**Computed density, lattice parameter c and density of states near the Fermi level for a set of crystals of space group I4/mmm that contain tungsten**

In the table, 7 crystals of space group I4/mmm that contain tungsten are listed together with their density, lattice parameter c and density of states near the Fermi level, obtained from r2SCAN+rVV10 calculations performed in VASP.

```
crystal  density (g/cm³)  c (Å)  DOS within 0.2 eV of the Fermi level (states/eV per atom)
WSi2                 9.9   7.80                                                      0.069
WGe2                12.2   8.16                                                      0.206
TaW2                18.6   9.64                                                      0.382
WP2                 10.0   7.82                                                      0.511
TiW2                14.5   9.54                                                      0.932
Nb2W                12.0   9.79                                                      0.948
V2W                 11.3   9.09                                                      1.129
```

The smallest lattice parameter c was calculated for WSi2, 7.80 Å, whereas Nb2W reaches the largest lattice parameter c in the set, 9.79 Å. The lattice parameters c roughly follow the densities, with the larger lattice parameters c found mostly among the crystals of higher density. A counterexample is TiW2, whose density (14.5 g/cm³) is higher than that of Nb2W (12.0 g/cm³) but whose lattice parameter c (9.54 Å) is smaller than the value for Nb2W (9.79 Å).